Calculations with TPSS in VASP yield the minimum direct gap, electron affinity and ionisation energy of the 7 films with (110) faces in the table. All structures used here had previously been relaxed with PBE.

```
crystal       crystal structure    film  minimum direct gap (eV)  electron affinity (eV)  ionisation energy (eV)
Li2BrCl(110)             P4/mmm   5.3 Å                    5.694                     1.4                    7.06
Li3Sb(110)                Fm-3m  13.9 Å                    1.217                     2.7                    3.90
Pb2TeS(110)              P4/mmm   6.3 Å                    1.089                     3.5                    4.51
GaSb(110)           zinc blende  13.2 Å                    0.628                     4.0                    4.48
SiS2(110)                 I-42d  11.4 Å                    2.652                     4.2                    6.86
AlP(110)            zinc blende  11.7 Å                    1.777                     4.4                    5.80
HgSe(110)           zinc blende   6.6 Å                    0.774                     4.6                    5.37
```

The minimum direct gap of Li2BrCl(110), 5.694 eV, is the largest in the table, and that of GaSb(110), 0.628 eV, is the smallest. As a tendency, crystals whose minimum direct gap is larger also have a higher ionisation energy. The tendency does not hold for Li3Sb(110) and HgSe(110): the minimum direct gap of Li3Sb(110) is larger (1.217 eV against 0.774 eV), but its ionisation energy, 3.90 eV, is lower than that of HgSe(110), 5.37 eV.